Gallium-doped crystals and their change in volume per atom and distance to the site's neighbours

The table lists the change in volume per atom and distance to the site's neighbours of 13 gallium-doped crystals, calculated with PET-OMat-S in UPET.

```
crystal,crystal structure,defect,change in volume (%),mean distance to neighbours (Å)
TaSiC2,P3m1,"Ga-doped, cell of 36 atoms",1.341,2.0890
CoNi2Si6,I4/mmm,"Ga-doped, cell of 36 atoms",0.589,2.4060
SiGe,Cc,"Ga-doped, cell of 32 atoms",0.660,2.4200
Al3Ni2Cu,P4mm,"Ga-doped, cell of 24 atoms",2.727,2.8393
SiGe3,P3m1,"Ga-doped, cell of 32 atoms",0.197,2.4319
Pt2Bi2O7,Fd-3m,"Ga-doped, cell of 44 atoms",-0.799,2.0463
PbSe,rock salt,"Ga-doped, cell of 32 atoms",-1.338,3.0344
Si7Sn,R3,"Ga-doped, cell of 32 atoms",-1.457,2.4815
Li2AuGe,F-43m,"Ga-doped, cell of 32 atoms",-0.209,2.7281
Al5In3P8,Cm,"Ga-doped, cell of 32 atoms",0.039,2.4046
SiGe3Sn2N8,Cm,"Ga-doped, cell of 28 atoms",0.629,2.0812
Cu2ZnSnS4,I-4,"Ga-doped, cell of 32 atoms",-1.654,2.3249
Fe3CoNi2,Pmmm,"Ga-doped, cell of 36 atoms",0.695,2.5513
```

The largest change in volume per atom in the table belongs to Ga-doped Al3Ni2Cu, at 2.727 %, and the smallest change in volume per atom to Ga-doped Cu2ZnSnS4, at -1.654 %. In this table, the distance to the site's neighbours and the change in volume per atom show no clear relation. For the 3 crystals that contain nickel, the mean change in volume per atom is 1.337 %. The remaining crystals average -0.259 %.